# Results for crystals that contain oxygen: minimum direct gaps

Using CP2K with PBE, I calculated the minimum direct gaps of 9 crystals that contain oxygen, and these are the values. I used structures that had been relaxed beforehand with PBEsol. The mean atomic mass is not a calculated result but follows from the formula.

```
crystal             minimum direct gap (eV)  mean atomic mass (u)
Sr2PtTeO6 (C2/m)                       2.23                  59.4
BaCu2O2 (I4_1/amd)                     1.17                  59.3
Ta3NbO10 (Amm2)                        2.80                  56.8
Cd3Te3O10 (P2_1)                       2.26                  55.0
BaSrZr2O6 (P4/mmm)                     3.52                  50.3
SrCaSn2O6 (I-42m)                      1.97                  46.1
ZrSiO4 (P6_3mc)                        4.90                  30.6
Mg2SiSnO6 (R3)                         3.80                  29.1
ScGaSi2O7 (C2)                         4.20                  25.7
```

The minimum direct gap ranges from 1.17 eV for BaCu2O2 to 4.90 eV for ZrSiO4. Most crystals with a larger minimum direct gap have a lower mean atomic mass. Ta3NbO10 and SrCaSn2O6 go against this. Ta3NbO10 has the larger minimum direct gap of the two (2.80 eV against 1.97 eV), but its mean atomic mass of 56.8 u is higher than the 46.1 u of SrCaSn2O6. Split by whether they contain silicon, the crystals give mean minimum direct gaps of 4.30 eV (the 3 that do) and 2.32 eV (the rest).